## Computed degree of spin polarisation near the Fermi level and density of states near the Fermi level for crystals that contain molybdenum

Here you'll find 8 crystals that contain molybdenum. For each, the degree of spin polarisation near the Fermi level and density of states near the Fermi level were calculated with PBE in Quantum ESPRESSO. The crystal structures were relaxed with PBEsol before these calculations.

<table>
<tr><th>crystal</th><th>structure</th><th>degree of spin polarisation (%)</th><th>DOS within 0.2 eV of the Fermi level (states/eV per atom)</th></tr>
<tr><td>CoW6Mo</td><td>P-6m2</td><td>20.28</td><td>1.2</td></tr>
<tr><td>Co2RhMo</td><td>P3m1</td><td>24.38</td><td>1.1</td></tr>
<tr><td>Ti2CoMo</td><td>P4/mmm</td><td>5.03</td><td>0.9</td></tr>
<tr><td>TiCo3Pt3Mo</td><td>P-4m2</td><td>19.47</td><td>0.7</td></tr>
<tr><td>Co6WMo</td><td>P-6m2</td><td>7.53</td><td>0.7</td></tr>
<tr><td>Fe2MoB4</td><td>Immm</td><td>63.67</td><td>0.5</td></tr>
<tr><td>Ta4CoRuMo2</td><td>R-3m</td><td>45.21</td><td>0.5</td></tr>
<tr><td>NbMoO5</td><td>Amm2</td><td>19.28</td><td>0.3</td></tr>
</table>

Fe2MoB4 comes out on top for degree of spin polarisation near the Fermi level with 63.67 %, while Ti2CoMo sits at the bottom with 5.03 %. In this table, the density of states near the Fermi level and the degree of spin polarisation near the Fermi level don't seem to be related in any clear way.